The longitudinal speed of sound, mean nearest-neighbour distance, bulk modulus and density of crystals that contain oxygen, calculated

This table holds longitudinal speed of sound, mean nearest-neighbour distance, bulk modulus and density of 13 crystals that contain oxygen, all worked out by calculation in VASP with optPBE-vdW.

```
crystal                    longitudinal speed of sound (km/s)  mean nearest-neighbour distance (Å)  bulk modulus (GPa)  density (g/cm³)
NbAlO4 (P2_12_12)                                       8.293                               1.9335               201.2            4.872
Sc2InCu3O6 (C2/m)                                       6.014                               1.9341               128.0            5.006
InCuO2 (R-3m)                                           5.228                               1.9500               118.7            6.085
Mg2GeSnO6 (R3)                                          7.172                               1.9800               151.7            5.137
CO (rock salt)                                         10.460                               2.0055               162.6            2.883
BaSiO3 (cubic perovskite)                               7.372                               2.0737               178.7            6.308
MgO (rock salt)                                         9.575                               2.1224               154.9            3.500
KLiTa2O6 (Fm-3m)                                        7.281                               2.1662               193.1            6.533
SrAgO2 (P4/mmm)                                         5.065                               2.2747                94.4            6.151
CaO (rock salt)                                         7.986                               2.4189               108.0            3.290
SrO (rock salt)                                         5.797                               2.6030                87.5            4.878
PbO (rock salt)                                         3.714                               2.6390                87.9           10.084
BaO (rock salt)                                         4.521                               2.7875                71.2            5.877
```

Of the crystals listed, CO has the highest longitudinal speed of sound (10.460 km/s). The lowest belongs to PbO (3.714 km/s). As a rule, though with exceptions, a crystal with a higher bulk modulus here also has a higher longitudinal speed of sound.

Mg2GeSnO6 and CaO are an exception. The bulk modulus of Mg2GeSnO6, 151.7 GPa, exceeds that of CaO, 108.0 GPa, yet the longitudinal speed of sound of Mg2GeSnO6 is lower: 7.172 km/s against 7.986 km/s. The same holds for KLiTa2O6 compared with MgO. The bulk modulus of KLiTa2O6, 193.1 GPa, is higher than the 154.9 GPa of MgO, yet its longitudinal speed of sound, 7.281 km/s, is lower than 9.575 km/s.